## Computed values of density, elastic constant C44, Young's modulus and maximum zone-centre phonon frequency without LO shift for crystals that contain silicon

Listed below are 9 crystals that contain silicon with their density, elastic constant C44, Young's modulus and maximum zone-centre phonon frequency without LO shift. The values were calculated in SevenNet at the SevenNet-0 level.

| crystal | structure | density (g/cm³) | C44 (GPa) | Young's modulus (GPa) | max. phonon at Γ, no LO shift (cm⁻¹) |
|---|---|---|---|---|---|
| HfNiSi | half-Heusler | 9.0 | 38.94 | 123 | 262 |
| Co3Pd3Si2Ge | P-6 | 8.9 | 57.86 | 138 | 340 |
| Ti2TaSiC2 | P-6m2 | 7.3 | 105.60 | 238 | 649 |
| CoNiIrSi6 | P3m1 | 6.3 | 9.79 | 31 | 378 |
| CoNiPtSi6 | P3m1 | 6.3 | 15.37 | 50 | 388 |
| Cd4SiGeO8 | I-4 | 5.5 | 32.79 | 61 | 841 |
| Si5Sn2C | P-42m | 4.0 | 30.16 | 67 | 585 |
| Si5GeSn2 | P-42m | 3.9 | 30.09 | 70 | 390 |
| Si6GeC7 | R3m | 3.6 | 102.56 | 296 | 833 |

Where the Young's modulus was higher, the elastic constant C44 was usually higher too. Si5GeSn2 and Cd4SiGeO8 went against this. With a Young's modulus of 70 GPa, Si5GeSn2 exceeded Cd4SiGeO8, at 61 GPa, yet the elastic constant C44 of Si5GeSn2 was 30.09 GPa and thus lower than the 32.79 GPa of Cd4SiGeO8.